For 16 crystals that contain carbon, the table gives the density, mean nearest-neighbour distance and density of states near the Fermi level as calculated with PBEsol using VASP. The column of mean atomic mass is taken from the formula of each crystal.

| crystal | structure | density (g/cm³) | mean nearest-neighbour distance (Å) | DOS within 0.2 eV of the Fermi level (states/eV per atom) | mean atomic mass (u) |
|---|---|---|---|---|---|
| Hf3Ta3C2N | P3 | 14.333 | 2.19 | 0.629 | 124.04 |
| WC | wurtzite | 13.125 | 1.97 | 0.234 | 97.93 |
| HfTa3NbC5 | I4mm | 12.974 | 2.22 | 0.307 | 87.43 |
| Ru4SiC3 | R3 | 8.595 | 2.03 | 0.478 | 58.55 |
| SnC | WC type | 7.605 | 2.43 | 0.464 | 65.36 |
| Ga2CO | R-3m | 6.794 | 2.13 | 0.135 | 41.86 |
| Sn5C3 | Pmm2 | 6.744 | 2.28 | 0.162 | 78.70 |
| Sr2AuC | Cmcm | 6.563 | 2.68 | 0.697 | 96.06 |
| Mn3AlC | Pm-3m | 6.370 | 2.04 | 0.729 | 40.76 |
| ZnSnTeC | R3m | 6.339 | 2.21 | 0.124 | 80.93 |
| ZrTiC2 | Pmmn | 6.029 | 2.18 | 0.141 | 40.78 |
| Ge5C3 | Pm | 5.837 | 2.04 | 0.110 | 49.90 |
| ScCoBC | P4mm | 5.030 | 1.82 | 0.579 | 31.68 |
| Ti3VAl2C2 | P3m1 | 4.324 | 2.25 | 0.418 | 34.07 |
| Ti2SiC | Pmm2 | 4.247 | 2.26 | 0.587 | 33.96 |
| Li2GaBC2 | P-6m2 | 3.239 | 2.01 | 0.109 | 19.74 |

Hf3Ta3C2N has the highest density in the table (14.333 g/cm³). The lowest belongs to Li2GaBC2 (3.239 g/cm³). Crystals with a higher density tend to have a higher mean atomic mass, though not in every case.

Compared with Sr2AuC, Ru4SiC3 has the higher density (8.595 g/cm³ against 6.563 g/cm³) and still the lower mean atomic mass (58.55 u against 96.06 u). Density equals the mean atomic mass divided by the volume per atom. For Sr2AuC the volume per atom is 24.3 Å³, against 11.3 Å³ for Ru4SiC3, which outweighs its heavier atoms and makes Sr2AuC the less dense crystal. A mean density of 4.867 g/cm³ holds for the 3 crystals that contain titanium, and one of 7.965 g/cm³ for the others.